I calculated the mean nearest-neighbour distances of 13 crystals that contain silver with r2SCAN in the unnamed plane-wave code and list the results in the table below. Note on the mass column: these values follow from the formulas and were not computed.

| crystal | mean atomic mass (u) | mean nearest-neighbour distance (Å) |
|---|---|---|
| AgW2 (Cmmm) | 158.52 | 2.69 |
| LiAg (P4/mmm) | 57.41 | 2.72 |
| Cs2InAgBr6 (Fm-3m) | 96.79 | 2.96 |
| La2MgInAg4 (P4/mmm) | 106.05 | 3.12 |
| LiAg7 (Fm-3m) | 95.25 | 2.89 |
| BeAg2GeS4 (I-4) | 53.20 | 2.24 |
| Cu3Ag3Sn2 (P4mm) | 93.96 | 2.74 |
| NiCuAg2Sn4 (C2/m) | 101.60 | 2.63 |
| Ga2Ag2TeSe3 (C2) | 89.96 | 2.51 |
| Al3Ag2 (P-3m1) | 59.34 | 2.59 |
| Ag2CS3 (Cmc2_1) | 53.99 | 1.98 |
| In3Cu2Ag2Sn (Pmm2) | 100.75 | 2.70 |
| AgTcO4 (I4_1/a) | 44.81 | 1.85 |

A larger mean nearest-neighbour distance mostly goes along with a higher mean atomic mass in this set. An exception: Cs2InAgBr6 has a larger mean nearest-neighbour distance than AgW2 (2.96 Å against 2.69 Å), yet its mean atomic mass of 96.79 u is lower than the 158.52 u of AgW2. I find a similar mean nearest-neighbour distance for AgW2 and LiAg, 2.69 Å against 2.72 Å, while the mean atomic mass separates them clearly, 158.52 u against 57.41 u.